Using GPAW 26.7.0 with LDA, we calculated the volume per atom, band gap, formation energy and density for 13 crystals that contain cadmium. The table shows what came out. It is well known that LDA usually underestimates band gaps compared with measurement. These calculations say nothing about whether every crystal here can be synthesised. Some of them are known only from calculations.

```
crystal      structure  volume per atom (Å³)  band gap (eV)  formation energy (eV/atom)  density (g/cm³)
Cs2Cd2I3Br3       R-3m                  35.1          0.000                      −1.376              5.3
Cd2AsBr            R3m                  28.8          0.000                      −0.338              5.5
Cd4TeSe3            Cm                  28.3          0.264                      −0.484              6.0
CaCdPb           P-62m                  25.6          0.000                      −0.482              7.8
MgCdSn2P4          I-4                  24.2          0.888                      −0.203              4.3
ZnCdSi2As4         I-4                  21.9          0.890                      −0.130              5.1
MgCdSnS3          P3m1                  19.8          0.392                      −0.877              4.9
Li6CdCl8         Fm-3m                  17.1          4.011                      −1.866              2.8
CdNiPd2           Pmm2                  14.1          0.000                      −0.075             11.3
SrCdCuO3          Imm2                  12.6          0.000                      −1.673              6.8
MgZn3Cd2O6        P3m1                  12.6          0.205                      −1.698              6.0
MgV2CdO7            C2                  12.4          2.605                      −2.526              4.3
ZnBe2CdO4           Pm                   9.5          1.564                      −2.100              5.7
```

The density and the band gap mostly move in opposite directions here. The tendency does not hold everywhere. Compare Cd4TeSe3 and Cs2Cd2I3Br3: the density is 6.0 g/cm³ for Cd4TeSe3 and 5.3 g/cm³ for Cs2Cd2I3Br3, while the band gap is 0.264 eV for Cd4TeSe3 and 0.000 eV for Cs2Cd2I3Br3, so the band gap of Cd4TeSe3 is larger. Of the crystals in the table, CdNiPd2 has the highest density, at 11.3 g/cm³, and Li6CdCl8 has the lowest density, at 2.8 g/cm³.